Minimum direct gap and electron affinity across films that contain oxygen

Values for minimum direct gap and electron affinity of 9 films that contain oxygen come from PBE+D3(BJ) calculations run in VASP. All structures had been relaxed with PBEsol before these runs.

```
crystal         crystal structure    film  minimum direct gap (eV)  electron affinity (eV)
Bi2SO2(101)                I4/mmm  10.9 Å                      1.7                   3.009
LaAgO2(11-20)                R-3m   7.6 Å                      2.8                   1.677
GeO2(100)                  rutile  11.1 Å                      2.1                   6.213
Ag2O(111)                   Pn-3m   8.1 Å                      0.6                   4.482
Al2SiGeO7(010)                 Cm   3.9 Å                      1.2                   4.514
Al2O3(0001)                  R-3c   4.3 Å                      3.3                   2.198
AlInO3(10-10)            P6_3/mmc   8.5 Å                      1.6                   4.291
SiO2(100)                P4_12_12   7.5 Å                      5.7                   2.309
MgSnO3(0001)                  R-3   9.4 Å                      3.2                   3.045
```

The largest minimum direct gap belongs to SiO2(100) (5.7 eV) and the smallest to Ag2O(111) (0.6 eV). Crystals with a larger minimum direct gap mostly have a smaller electron affinity. GeO2(100) breaks the pattern relative to Ag2O(111), with a larger minimum direct gap (2.1 eV vs 0.6 eV) but a larger electron affinity (6.213 eV vs 4.482 eV). SiO2(100) is likewise an exception. Compared with LaAgO2(11-20), it has the larger minimum direct gap (5.7 eV against 2.8 eV), while its electron affinity (2.309 eV) is larger than that of LaAgO2(11-20) (1.677 eV).